Calculated surface energy and mean nearest-neighbour distance for films that contain silicon

Computed values of the surface energy and mean nearest-neighbour distance are given for 10 films that contain silicon. We used PET-OMat-S within UPET 0.3.1.

| crystal | crystal structure | film | surface energy (J/m²) | mean nearest-neighbour distance (Å) |
|---|---|---|---|---|
| SiO2(001) | rutile | 8.1 Å | 2.445 | 1.704 |
| RuSi(001) | P2_13 | 7.1 Å | 2.101 | 2.438 |
| CoIrSi2(001) | P2_1 | 13.7 Å | 1.402 | 2.355 |
| WMoSi4(100) | C2/m | 3.9 Å | 2.229 | 2.519 |
| TaSiC2(11-20) | R3m | 6.4 Å | 1.884 | 1.895 |
| Pt2SiGe(010) | Pmc2_1 | 18.1 Å | 1.477 | 2.431 |
| CdCoIrSi(110) | P4mm | 8.0 Å | 1.448 | 2.474 |
| Co2NiSi6(11-20) | P-3m1 | 3.8 Å | 1.504 | 2.290 |
| ZrHfSi2(010) | Pmc2_1 | 15.7 Å | 2.135 | 2.581 |
| HfSi(10-10) | NiAs type | 12.9 Å | 1.287 | 2.686 |

The surface energy and the mean nearest-neighbour distance show no clear relation in this table. At 2.445 J/m², SiO2(001) shows the highest surface energy of the set. HfSi(10-10) shows the lowest, with 1.287 J/m².